The table lists the volume per atom, formation energy and density of 19 crystals that contain indium, calculated with PET-OMat-S in UPET.

```
crystal         structure  volume per atom (Å³)  formation energy (eV/atom)  density (g/cm³)
In3W                Fm-3m                21.824                      0.8991             10.0
AlInAs2N4           P-4m2                13.946                      0.2620              5.2
In2BAs3              P3m1                24.289                      0.1592              5.3
In2CuSn            P4/mmm                22.656                      0.0843              7.5
InSnBi               I4mm                29.507                      0.0442              8.3
GaInSb2              C222                26.260                      0.0158              6.8
InSn                 C2/m                27.775                      0.0102              7.0
AlIn2N3              C2/m                11.705                     -0.0744              7.1
Al3In2Sb5             R3m                32.648                     -0.1150              4.7
GaInSbP              Pmm2                28.162                     -0.1538              5.0
Al2In2Sb3As          Cmm2                31.411                     -0.1593              4.8
ScAlIn4As5N          P3m1                25.988                     -0.2742              4.9
La2Ga5In5Co         I-4m2                23.893                     -0.2788              6.7
Ga3InP4             P-4m2                22.183                     -0.3573              4.2
Al2InAs2P            Imm2                24.396                     -0.4092              4.0
GaInS3                 Cm                25.252                     -0.5973              3.7
AlInPt       half-Heusler                20.120                     -0.6014              9.3
AlInB2N4               Pm                10.472                     -0.6138              4.3
Ca2InN               Cmcm                22.486                     -0.7209              3.9
```

The largest volume per atom belongs to Al3In2Sb5 at 32.648 Å³, the smallest volume per atom to AlInB2N4 at 10.472 Å³. There is no clear link between formation energy and volume per atom here. Crystals that contain nitrogen (5 in the table) average 16.919 Å³ in volume per atom, the rest 25.741 Å³.